The table lists the volume per atom, formation energy and density of 13 crystals that contain copper, calculated with r2SCAN in VASP.

| crystal | structure | volume per atom (Å³) | formation energy (eV/atom) | density (g/cm³) |
|---|---|---|---|---|
| Ti2AlNiCu12 | Fmm2 | 12.1 | -0.051 | 8.070 |
| Al2CuRh | P4mm | 13.6 | -0.523 | 6.745 |
| Al3Cu2Pt | Fmm2 | 14.0 | -0.342 | 7.942 |
| Al8Cu3Ru | C222 | 14.7 | -0.231 | 4.771 |
| Nb2CuRu | P4/mmm | 15.4 | -0.038 | 9.418 |
| Nb3Cu | Cu3Au type | 16.5 | 0.151 | 8.613 |
| CuAgSn | I4/mmm | 18.4 | 0.086 | 8.715 |
| Cu2SiSeS2 | Imm2 | 18.5 | -0.503 | 4.457 |
| Cu6BiPS8 | F-43m | 18.8 | -0.272 | 4.849 |
| Cu2SnSb | Cmmm | 18.8 | 0.344 | 8.107 |
| CoCuAu2Sn4 | P2/m | 19.9 | -0.064 | 10.344 |
| Cu2HgGeS4 | Ama2 | 20.3 | -0.282 | 5.405 |
| CsRbCu2S4 | Amm2 | 33.8 | -0.696 | 2.910 |

The highest density in the table belongs to CoCuAu2Sn4 (10.344 g/cm³), the lowest to CsRbCu2S4 (2.910 g/cm³). Crystals with a higher density mostly have a higher formation energy as well. Compare CoCuAu2Sn4 and Cu2SnSb: the density of CoCuAu2Sn4 is higher (10.344 g/cm³ against 8.107 g/cm³), while its formation energy of -0.064 eV/atom is lower than the 0.344 eV/atom of Cu2SnSb. Al2CuRh and Al8Cu3Ru form a further exception. Al2CuRh's density is higher, at 6.745 g/cm³ against 4.771 g/cm³, and still its formation energy is lower: -0.523 eV/atom against -0.231 eV/atom for Al8Cu3Ru. Averaged over the 4 crystals that contain sulfur, the density is 4.405 g/cm³. For the rest it is 8.081 g/cm³.